For 9 crystals that contain palladium, we report the elastic constants C33 as obtained from calculations with PET-OMAD-S, run in UPET. Unlike the other columns, the mean atomic mass is not calculated in these runs. It is derived from the formula alone.

\begin{tabular}{lrrr}
\hline
crystal & structure & mean atomic mass (u) & C33 (GPa) \\
\hline
SrPdGe3 & I4mm & 82.39 & 101.2 \\
LiPd & WC type & 56.68 & 145.7 \\
CaPd2Ge2 & I4/mmm & 79.64 & 150.4 \\
ZnAl4Pd & I422 & 46.62 & 169.6 \\
SrPd2P2 & I4/mmm & 72.48 & 191.0 \\
ZrPd2 & I4/mmm & 101.35 & 248.7 \\
HfPd2 & I4/mmm & 130.44 & 251.6 \\
Ti3Pd5 & P4/mmm & 84.46 & 257.1 \\
TaPd2 & I4/mmm & 131.26 & 362.4 \\
\hline
\end{tabular}

- In general, the elastic constant C33 follows the mean atomic mass: where the mean atomic mass is higher, the elastic constant C33 is usually higher too.
- Set against ZnAl4Pd, SrPdGe3 breaks the pattern: with 82.39 u its mean atomic mass is higher than the 46.62 u of ZnAl4Pd, but with 101.2 GPa its elastic constant C33 is lower than the 169.6 GPa of ZnAl4Pd.
- Among the crystals listed, the highest elastic constant C33 belongs to TaPd2 (362.4 GPa) and the lowest elastic constant C33 to SrPdGe3 (101.2 GPa).